The table below lists the gap between filled and empty levels and maximum atomic spin moment of 11 point defects in crystals that contain oxygen, all calculated with r2SCAN+D3(BJ) in the unnamed code. Before these calculations, the crystal structures had been relaxed with PBE.

| crystal | crystal structure | defect | gap between filled and empty levels (eV) | max. spin moment of an atom (μB) |
|---|---|---|---|---|
| ZrHfO4 | C2/m | 25% Sb | 0.36 | 0.159 |
| Mg2As2O7 | C2/m | Si-doped, cell of 33 atoms | 0.57 | 0.361 |
| HfCdO3 | Cm | Hf vacancy (7-fold site), cell of 29 atoms | 0.10 | 0.490 |
| Si2GeO6 | C2 | 4.17% N | 1.93 | 0.577 |
| Ga2O3 | C2/m | N-doped, cell of 30 atoms | 2.33 | 0.646 |
| NbBiO4 | Pnna | N-doped, cell of 48 atoms | 1.28 | 0.646 |
| La2O3 | P-3m1 | N-doped, cell of 30 atoms | 0.00 | 0.655 |
| HfSiO4 | I4_1/amd | Si vacancy, cell of 35 atoms | 0.05 | 0.813 |
| Sc2TaNbO8 | P2 | Sc vacancy (site 2 of 2), cell of 23 atoms | 0.00 | 0.903 |
| Y2Si2O7 | C2/m | Si vacancy, cell of 32 atoms | 1.39 | 0.924 |
| Ag2O3 | Fdd2 | Ag vacancy, cell of 29 atoms | 0.22 | 1.008 |

Next, look at maximum atomic spin moment against gap between filled and empty levels. Here the values do not follow any clear pattern. Even with almost the same maximum atomic spin moment, 0.646 μB for N-doped NbBiO4 and 0.655 μB for N-doped La2O3, these two crystals differ clearly in gap between filled and empty levels, at 1.28 eV and 0.00 eV. If we average separately, the 3 crystals that contain hafnium reach a mean gap between filled and empty levels of 0.17 eV, and the rest reach 0.96 eV.